Computed distance to the site's neighbours and change in volume per atom of selected gold-doped crystals that contain tellurium

For 17 gold-doped crystals that contain tellurium, the distance to the site's neighbours and change in volume per atom were calculated with the unnamed code at the r2SCAN level. The results are given in the table.

```json
[
  {"crystal": "Zn3Cd3TeSe5", "crystal structure": "P3m1", "defect": "Au-doped, cell of 48 atoms", "mean distance to neighbours (Å)": 2.6107, "change in volume (%)": 0.406},
  {"crystal": "ZnCd3Te2S2", "crystal structure": "Cmm2", "defect": "Au-doped, cell of 32 atoms", "mean distance to neighbours (Å)": 2.6307, "change in volume (%)": 0.421},
  {"crystal": "ZnCu2GeTe4", "crystal structure": "I-4", "defect": "Au-doped, cell of 40 atoms", "mean distance to neighbours (Å)": 2.6894, "change in volume (%)": 0.034},
  {"crystal": "ZnTe", "crystal structure": "wurtzite", "defect": "Au-doped, cell of 36 atoms", "mean distance to neighbours (Å)": 2.7098, "change in volume (%)": 0.172},
  {"crystal": "Zn3CdHg4Te8", "crystal structure": "R3m", "defect": "Au-doped, cell of 48 atoms", "mean distance to neighbours (Å)": 2.7107, "change in volume (%)": -0.832},
  {"crystal": "ZnCu2SiTe4", "crystal structure": "I-42m", "defect": "Au-doped, cell of 32 atoms", "mean distance to neighbours (Å)": 2.7113, "change in volume (%)": 0.222},
  {"crystal": "Mg2Zn4Te3S3", "crystal structure": "Cm", "defect": "Au-doped, cell of 36 atoms", "mean distance to neighbours (Å)": 2.7114, "change in volume (%)": -0.304},
  {"crystal": "Zn2CdTe3", "crystal structure": "P3m1", "defect": "Au-doped, cell of 24 atoms", "mean distance to neighbours (Å)": 2.7236, "change in volume (%)": 0.186},
  {"crystal": "ZnCuAgSnTe4", "crystal structure": "I-4", "defect": "Au-doped, cell of 40 atoms", "mean distance to neighbours (Å)": 2.7298, "change in volume (%)": -0.080},
  {"crystal": "Cu2HgSiTe4", "crystal structure": "I-42m", "defect": "Au-doped, cell of 40 atoms", "mean distance to neighbours (Å)": 2.7347, "change in volume (%)": -0.947},
  {"crystal": "HgZnTe2", "crystal structure": "R3m", "defect": "Au-doped, cell of 28 atoms", "mean distance to neighbours (Å)": 2.7370, "change in volume (%)": -0.042},
  {"crystal": "MgZn2Hg2Te5", "crystal structure": "I-4m2", "defect": "Au-doped, cell of 50 atoms", "mean distance to neighbours (Å)": 2.7393, "change in volume (%)": -0.576},
  {"crystal": "CdCuAgSiTe4", "crystal structure": "I-4", "defect": "Au-doped, cell of 40 atoms", "mean distance to neighbours (Å)": 2.7551, "change in volume (%)": -0.939},
  {"crystal": "PbTe", "crystal structure": "rock salt", "defect": "Au-doped, cell of 32 atoms", "mean distance to neighbours (Å)": 3.0890, "change in volume (%)": -2.381},
  {"crystal": "Sn2PbTeSe2", "crystal structure": "P2_1", "defect": "Au-doped, cell of 24 atoms", "mean distance to neighbours (Å)": 3.1181, "change in volume (%)": -1.360},
  {"crystal": "Sn2Pb4Te5Se", "crystal structure": "P3m1", "defect": "Au-doped, cell of 36 atoms", "mean distance to neighbours (Å)": 3.1306, "change in volume (%)": -0.972},
  {"crystal": "GeTe", "crystal structure": "R3m", "defect": "Au-doped, cell of 32 atoms", "mean distance to neighbours (Å)": 3.1913, "change in volume (%)": -0.630}
]
```

A tendency is observed for the distance to the site's neighbours to be smaller where the change in volume per atom is larger. Au-doped HgZnTe2 goes against this: its change in volume per atom is larger than that of Au-doped Zn3CdHg4Te8 (-0.042 % against -0.832 %), yet its distance to the site's neighbours is larger (2.7370 Å against 2.7107 Å). An exception is likewise recorded for Au-doped ZnCu2SiTe4 relative to Au-doped ZnCu2GeTe4. The larger change in volume per atom belongs to Au-doped ZnCu2SiTe4, at 0.222 % against 0.034 %, yet a distance to the site's neighbours of 2.7113 Å is obtained for Au-doped ZnCu2SiTe4, which is larger than the 2.6894 Å of Au-doped ZnCu2GeTe4.